Longitudinal speed of sound, bulk modulus and Poisson's ratio calculated for crystals that contain arsenic

The values in the table were obtained from r2SCAN+D3(BJ) calculations in the unnamed code and cover the longitudinal speed of sound, bulk modulus and Poisson's ratio of 15 crystals that contain arsenic.

| crystal | structure | longitudinal speed of sound (km/s) | bulk modulus (GPa) | Poisson's ratio |
|---|---|---|---|---|
| Ta2AsP | Pc | 5.58 | 207.0 | 0.2517 |
| TiNbAsC | P4/mmm | 7.18 | 194.3 | 0.2536 |
| Al4AsP3 | Cm | 7.53 | 89.0 | 0.2632 |
| Ga4AsP3 | Cm | 5.98 | 86.6 | 0.2341 |
| Al2AsP | R3m | 6.95 | 85.2 | 0.2612 |
| Zn2Ge2AsP3 | C2 | 5.82 | 83.6 | 0.2377 |
| Al3Ga2InAs6 | P31m | 5.28 | 74.0 | 0.2615 |
| AlInAsP | P3m1 | 5.36 | 73.6 | 0.2818 |
| Al3In3SbAs3P2 | P31m | 5.03 | 68.8 | 0.2819 |
| In4AsP3 | Cm | 4.73 | 67.9 | 0.2909 |
| In2AsP | R3m | 4.54 | 65.1 | 0.2911 |
| InAs | zinc blende | 4.20 | 60.1 | 0.2917 |
| AlInSbAs | P3m1 | 4.47 | 58.6 | 0.2817 |
| In6Sb2As3P | P31m | 3.95 | 53.0 | 0.2960 |
| AsTeS2 | P1 | 1.96 | 8.2 | 0.2626 |

Of the crystals in the table, Ta2AsP had the highest bulk modulus, at 207.0 GPa, and AsTeS2 the lowest bulk modulus, at 8.2 GPa. A higher longitudinal speed of sound tended to go with a higher bulk modulus in this set.

Against this tendency, Al2AsP had a higher longitudinal speed of sound than Ta2AsP (6.95 km/s against 5.58 km/s) but a bulk modulus that was lower (85.2 GPa against 207.0 GPa). For Al4AsP3 89.0 GPa, Ga4AsP3 86.6 GPa, In4AsP3 67.9 GPa, which differed only in one element taken from further down the same group, the bulk modulus fell at each step.